# Calculated distance to the site's neighbours and gap between filled and empty levels of point defects in crystals that contain oxygen

Listed below are the distance to the site's neighbours and gap between filled and empty levels of 10 point defects in crystals that contain oxygen, as obtained from calculations at the HSE06 level with the unnamed code.

```
crystal      crystal structure                      defect  mean distance to neighbours (Å)  gap between filled and empty levels (eV)
NbInO4                    P2/c  Pb-doped, cell of 24 atoms                             2.29                                     0.000
BaSrCa2Sb2O               I4mm   N-doped, cell of 35 atoms                             2.44                                     0.000
BaAl2O4                 P6_322                      25% Pb                             2.17                                     0.906
Y2Si2O7                 P2_1/m  Sb-doped, cell of 44 atoms                             1.95                                     2.074
MgO                  rock salt  Te-doped, cell of 54 atoms                             2.35                                     2.644
HfO2                  P4_2/nmc                       25% V                             1.81                                     2.663
InGaZnO4                   R3m  Co-doped, cell of 28 atoms                             1.98                                     3.278
GaInO3                P6_3/mmc                    12.5% Al                             1.88                                     3.380
TiO2                      Pnma  Hf-doped, cell of 24 atoms                             2.06                                     4.214
BaMoO4                  I4_1/a   W-doped, cell of 24 atoms                             1.78                                     5.787
```

On the whole, a larger gap between filled and empty levels is accompanied by a smaller distance to the site's neighbours. One departure from the trend concerns Hf-doped TiO2 and HfO2 with 25% V. With 4.214 eV against 2.663 eV, Hf-doped TiO2 has the larger gap between filled and empty levels, but its distance to the site's neighbours (2.06 Å) is larger than that of HfO2 with 25% V (1.81 Å).